Calculations with RPA@r2SCAN in VASP 6.6.1 gave the formation energies shown here for 6 crystals that contain phosphorus. Structures: relaxed with r2SCAN prior to the calculations reported here. Mean atomic masses are taken from the formulas, not from the calculations.

```
crystal  structure  mean atomic mass (u)  formation energy (eV/atom)
AlP      NiAs type                 28.98                       -0.50
P2SeO2      I4/mmm                 34.58                       -0.17
CrP      NiAs type                 41.48                       -0.49
CdSiP2       P-4m2                 50.61                       -0.17
CdGeP2       P-4m2                 61.75                       -0.07
CdSnP2       P-4m2                 73.27                       -0.13
```

Across the table, the formation energy ranges from -0.50 eV/atom for AlP to -0.07 eV/atom for CdGeP2. Crystals with a higher mean atomic mass tend to have a higher formation energy.

An exception is CrP: its mean atomic mass is higher than that of P2SeO2 (41.48 u against 34.58 u), but its formation energy is lower (-0.49 eV/atom against -0.17 eV/atom). Along the series CdSiP2 -0.17 eV/atom, CdGeP2 -0.07 eV/atom, CdSnP2 -0.13 eV/atom, the formation energy does not change monotonically down the group.